Computed mean nearest-neighbour distance and density for a set of crystals that contain gallium

Calculations with LDA in the unnamed plane-wave code provide the mean nearest-neighbour distance and density of 14 crystals that contain gallium, which are set out in the table below. The mean atomic mass requires no calculation, since it is fixed by the chemical formula alone.

| crystal | mean nearest-neighbour distance (Å) | mean atomic mass (u) | density (g/cm³) |
|---|---|---|---|
| GaS (R-3m) | 2.31 | 51 | 4.10 |
| Ga2AsP (Ima2) | 2.36 | 61 | 4.91 |
| AlGa2AsN4 (P-4m2) | 1.94 | 37 | 5.25 |
| Ga4B2Sb3P3 (P1) | 2.19 | 63 | 5.36 |
| AlGa4In3Sb8 (R3m) | 2.66 | 102 | 5.62 |
| GaInSb2 (R3m) | 2.67 | 107 | 5.81 |
| GaIn3P4 (I-43m) | 2.51 | 67 | 5.92 |
| Ga2BSb3 (Cc) | 2.38 | 86 | 6.01 |
| GaAgTeSe (I2_12_12_1) | 2.51 | 96 | 6.12 |
| Ga2O3 (R-3c) | 1.91 | 37 | 6.61 |
| GaInO2 (P6_3/mmc) | 2.04 | 54 | 7.34 |
| Ga2In2Bi3F3 (R3) | 2.40 | 105 | 7.78 |
| GaFe2BiO6 (R3) | 1.94 | 49 | 7.83 |
| Lu3GaO6 (R3) | 2.05 | 69 | 9.55 |

The largest mean nearest-neighbour distance in the table is found for GaInSb2, namely 2.67 Å, and the smallest for Ga2O3, namely 1.91 Å. As a rough tendency, rather than a strict rule, the mean nearest-neighbour distance is larger for those crystals whose mean atomic mass is higher.

An exception can be seen in Lu3GaO6 compared with Ga2AsP, since Lu3GaO6 has a higher mean atomic mass (69 u as opposed to 61 u) but a smaller mean nearest-neighbour distance (2.05 Å as opposed to 2.36 Å). Likewise, Ga2BSb3 has a higher mean atomic mass than GaIn3P4, with 86 u as opposed to 67 u, but its mean nearest-neighbour distance is smaller: 2.38 Å for Ga2BSb3 and 2.51 Å for GaIn3P4.

With LDA, the calculated volumes generally fall short of measured ones by a small margin, so that the densities are somewhat overestimated.